For 15 crystals that contain silver, I calculated the mean nearest-neighbour distance and density with PET-MAD-S 1.6 in UPET 0.3.1, and the results are in the table below. As for the mean atomic mass, that is taken from the formula rather than calculated.

```json
[
  {"crystal": "Ag4Bi", "structure": "Ccce", "mean nearest-neighbour distance (Å)": 2.8507, "density (g/cm³)": 9.931, "mean atomic mass (u)": 128},
  {"crystal": "Ag2GePbS4", "structure": "Ama2", "mean nearest-neighbour distance (Å)": 2.3545, "density (g/cm³)": 5.177, "mean atomic mass (u)": 78},
  {"crystal": "KSc2AgS4", "structure": "P2/m", "mean nearest-neighbour distance (Å)": 2.6701, "density (g/cm³)": 3.537, "mean atomic mass (u)": 46},
  {"crystal": "Ag10P2S8ICl3", "structure": "Cm", "mean nearest-neighbour distance (Å)": 2.3623, "density (g/cm³)": 5.102, "mean atomic mass (u)": 68},
  {"crystal": "BaTiAg2Se4", "structure": "I222", "mean nearest-neighbour distance (Å)": 2.5766, "density (g/cm³)": 5.472, "mean atomic mass (u)": 90},
  {"crystal": "GaAgTe2", "structure": "I4/mcm", "mean nearest-neighbour distance (Å)": 2.8079, "density (g/cm³)": 6.776, "mean atomic mass (u)": 108},
  {"crystal": "NaLaZn2Ag2", "structure": "Cm", "mean nearest-neighbour distance (Å)": 2.7868, "density (g/cm³)": 6.505, "mean atomic mass (u)": 85},
  {"crystal": "InAgO2", "structure": "R-3m", "mean nearest-neighbour distance (Å)": 2.1128, "density (g/cm³)": 7.175, "mean atomic mass (u)": 64},
  {"crystal": "La4Cu2AgHgSb8", "structure": "I-42m", "mean nearest-neighbour distance (Å)": 3.0021, "density (g/cm³)": 7.803, "mean atomic mass (u)": 123},
  {"crystal": "Ag3SbTe4", "structure": "C2/m", "mean nearest-neighbour distance (Å)": 2.8681, "density (g/cm³)": 7.300, "mean atomic mass (u)": 119},
  {"crystal": "LiAg2Sb", "structure": "Heusler", "mean nearest-neighbour distance (Å)": 2.9055, "density (g/cm³)": 7.573, "mean atomic mass (u)": 86},
  {"crystal": "LaInAg2", "structure": "Heusler", "mean nearest-neighbour distance (Å)": 3.1183, "density (g/cm³)": 8.349, "mean atomic mass (u)": 117},
  {"crystal": "Mg4AgAu3", "structure": "Im-3m", "mean nearest-neighbour distance (Å)": 2.8392, "density (g/cm³)": 9.378, "mean atomic mass (u)": 100},
  {"crystal": "Ag2GeS3", "structure": "Cmc2_1", "mean nearest-neighbour distance (Å)": 2.3071, "density (g/cm³)": 4.759, "mean atomic mass (u)": 64},
  {"crystal": "Ag2O3", "structure": "Fdd2", "mean nearest-neighbour distance (Å)": 1.9909, "density (g/cm³)": 7.079, "mean atomic mass (u)": 53}
]
```

Ag4Bi has the highest density in the table, at 9.931 g/cm³, and KSc2AgS4 the lowest, at 3.537 g/cm³. Where the mean atomic mass is higher, the density tends to be higher too. Ag2GePbS4 and Ag2O3 go the other way. The mean atomic mass is 78 u for Ag2GePbS4 and 53 u for Ag2O3, so higher for Ag2GePbS4, but the density of Ag2GePbS4 is lower, 5.177 g/cm³ against 7.079 g/cm³. It may look odd that Ag2GePbS4 is less dense than Ag2O3 when its atoms are heavier. They just take up more room, 25.013 Å³ per atom against 12.372 Å³, and density is mass divided by that volume. A mean density of 4.644 g/cm³ holds for the 4 crystals that contain sulfur, compared with 7.576 g/cm³ for the others.